**Calculated formation energy and net spin moment per atom of crystals that contain copper**

In GPAW, with r2SCAN, the formation energy and net spin moment per atom were calculated for 6 crystals that contain copper, and the table reports the results. The column of mean atomic mass needs no calculation, since it follows from the formula.

```
crystal             formation energy (eV/atom)  net moment per atom (μB)  mean atomic mass (u)
Zn2CdCuO4 (P3m1)                         -1.17                       0.1                 46.34
InCuSnO4 (Imma)                          -1.34                       0.0                 51.58
CoCu8 (I4/mmm)                            0.05                       0.2                 63.03
Al2Ni2Cu3Ag3 (Pm)                         0.11                       0.1                 68.56
Ti2Cu5AgMo2 (P4mm)                        0.07                       0.1                 71.32
Ti2Cu5AgW2 (P4mm)                         0.13                       0.1                 88.90
```

The highest formation energy in the table belongs to Ti2Cu5AgW2 (0.13 eV/atom), the lowest to InCuSnO4 (-1.34 eV/atom). Taken over the whole table, a higher formation energy is mostly found together with a higher mean atomic mass. With a mean atomic mass of 51.58 u, InCuSnO4 exceeds Zn2CdCuO4 (46.34 u) in this respect, yet the formation energy of InCuSnO4, -1.34 eV/atom, is lower than that of Zn2CdCuO4, -1.17 eV/atom. Averaged over the 3 crystals that contain silver, the formation energy comes to 0.10 eV/atom. For the others the mean is -0.82 eV/atom.

These results do not show whether each crystal can be made. Some are known only on paper.